## Density and band gap of crystals of space group Cm that contain arsenic from calculation

We calculated the density and band gap of 9 crystals of space group Cm that contain arsenic with r2SCAN as implemented in VASP 6.6.1, and the table that follows reports the values obtained.

| crystal | density (g/cm³) | band gap (eV) |
|---|---|---|
| B6AsP5 | 3.41 | 1.3 |
| Al5GaSbAs3P2 | 3.69 | 1.2 |
| Al5GaAs6 | 3.96 | 1.8 |
| AlGaAsN | 4.71 | 0.0 |
| Ga2In2AsP3 | 4.75 | 1.1 |
| In4B2As3P3 | 5.15 | 0.3 |
| In4SbAsP2 | 5.20 | 0.0 |
| Ga7SbAs7P | 5.21 | 0.2 |
| Ta2Nb4AsP5 | 8.26 | 0.0 |

Of all the crystals listed, Ta2Nb4AsP5 shows the highest density (8.26 g/cm³) and B6AsP5 the lowest (3.41 g/cm³). As a rule, though not without exceptions, the crystals with a higher density are those with a smaller band gap.

One pair that departs from this trend is In4B2As3P3 and AlGaAsN. Although the density of In4B2As3P3 is higher (5.15 g/cm³ compared with 4.71 g/cm³), its band gap of 0.3 eV is larger than the 0.0 eV found for AlGaAsN. The 3 crystals that contain aluminium have a mean density of 4.12 g/cm³, while the remaining crystals average 5.33 g/cm³.

Whether every one of these crystals can be made is not something these calculations reveal, and some of them exist only on paper.